# Table of lattice parameter a and lattice parameter b for crystals of space group Fmmm that contain boron

This entry gives the calculated lattice parameter a and lattice parameter b for 13 crystals of space group Fmmm that contain boron, obtained with PBE in VASP 6.6.1. Such calculations do not reveal whether each of these crystals can be made. A few of them exist only on paper.

| crystal | a (Å) | b (Å) |
|---|---|---|
| Sr2Co5B4 | 5.215 | 9.76 |
| Sr3Mn8B6 | 5.407 | 9.78 |
| La3Co2Rh6B6 | 5.490 | 9.86 |
| La2Ni2Rh3B4 | 5.388 | 10.44 |
| Ca5Ni14B10 | 5.022 | 8.84 |
| Er3Mn8B6 | 5.108 | 9.24 |
| Sr5Ni4Rh10B10 | 5.553 | 9.90 |
| Sm3Ni8B6 | 5.042 | 9.13 |
| Y3Ni8B6 | 5.018 | 8.65 |
| Pr3Fe8B6 | 5.135 | 9.47 |
| La3Mn8B6 | 5.346 | 9.53 |
| NbReB | 4.844 | 7.77 |
| Tb3Ni8B6 | 5.037 | 8.65 |

Of all entries, La2Ni2Rh3B4 has the largest lattice parameter b (10.44 Å) and NbReB the smallest lattice parameter b (7.77 Å). Crystals with a larger lattice parameter b tend to have a larger lattice parameter a as well, though not in every case. One exception involves La2Ni2Rh3B4 and La3Co2Rh6B6. The lattice parameter b of La2Ni2Rh3B4 (10.44 Å) exceeds that of La3Co2Rh6B6 (9.86 Å), while its lattice parameter a (5.388 Å) is smaller than that of La3Co2Rh6B6 (5.490 Å).